This table holds 10 crystals that contain platinum. The mean nearest-neighbour distance, Fermi velocity, density of states near the Fermi level and density shown for each were calculated with optB86b-vdW in VASP.

```json
[
  {"crystal": "Ga2Pt (antifluorite)", "mean nearest-neighbour distance (Å)": 2.58, "mean Fermi velocity (×10⁵ m/s)": 9.969, "DOS within 0.2 eV of the Fermi level (states/eV per atom)": 0.41, "density (g/cm³)": 10.47},
  {"crystal": "LiIn2Pt (Heusler)", "mean nearest-neighbour distance (Å)": 2.85, "mean Fermi velocity (×10⁵ m/s)": 11.030, "DOS within 0.2 eV of the Fermi level (states/eV per atom)": 0.25, "density (g/cm³)": 10.08},
  {"crystal": "Al2Pt (antifluorite)", "mean nearest-neighbour distance (Å)": 2.56, "mean Fermi velocity (×10⁵ m/s)": 9.877, "DOS within 0.2 eV of the Fermi level (states/eV per atom)": 0.40, "density (g/cm³)": 7.96},
  {"crystal": "FeNiPt (P3m1)", "mean nearest-neighbour distance (Å)": 2.53, "mean Fermi velocity (×10⁵ m/s)": 3.898, "DOS within 0.2 eV of the Fermi level (states/eV per atom)": 0.89, "density (g/cm³)": 13.30},
  {"crystal": "NiCu2Pt (P4/mmm)", "mean nearest-neighbour distance (Å)": 2.58, "mean Fermi velocity (×10⁵ m/s)": 2.615, "DOS within 0.2 eV of the Fermi level (states/eV per atom)": 1.30, "density (g/cm³)": 12.75},
  {"crystal": "Pt2Si (antifluorite)", "mean nearest-neighbour distance (Å)": 2.48, "mean Fermi velocity (×10⁵ m/s)": 5.023, "DOS within 0.2 eV of the Fermi level (states/eV per atom)": 0.59, "density (g/cm³)": 14.85},
  {"crystal": "CoPt (WC type)", "mean nearest-neighbour distance (Å)": 2.63, "mean Fermi velocity (×10⁵ m/s)": 3.601, "DOS within 0.2 eV of the Fermi level (states/eV per atom)": 1.02, "density (g/cm³)": 15.79},
  {"crystal": "In2Pt (antifluorite)", "mean nearest-neighbour distance (Å)": 2.78, "mean Fermi velocity (×10⁵ m/s)": 11.121, "DOS within 0.2 eV of the Fermi level (states/eV per atom)": 0.39, "density (g/cm³)": 10.62},
  {"crystal": "ZnPtSeO (R3m)", "mean nearest-neighbour distance (Å)": 2.08, "mean Fermi velocity (×10⁵ m/s)": 5.348, "DOS within 0.2 eV of the Fermi level (states/eV per atom)": 0.43, "density (g/cm³)": 9.64},
  {"crystal": "CoPtW2 (Pmm2)", "mean nearest-neighbour distance (Å)": 2.69, "mean Fermi velocity (×10⁵ m/s)": 4.394, "DOS within 0.2 eV of the Fermi level (states/eV per atom)": 0.59, "density (g/cm³)": 18.11}
]
```

In most cases, the crystals whose Fermi velocity is higher are those whose density of states near the Fermi level is lower. Not every pair fits. The density of states near the Fermi level of Ga2Pt is higher than that of Al2Pt (0.41 states/eV per atom against 0.40 states/eV per atom), although the Fermi velocity of Ga2Pt is higher (9.969 ×10⁵ m/s against 9.877 ×10⁵ m/s). No crystal in the table has a density of states near the Fermi level above that of NiCu2Pt (1.30 states/eV per atom) or below that of LiIn2Pt (0.25 states/eV per atom).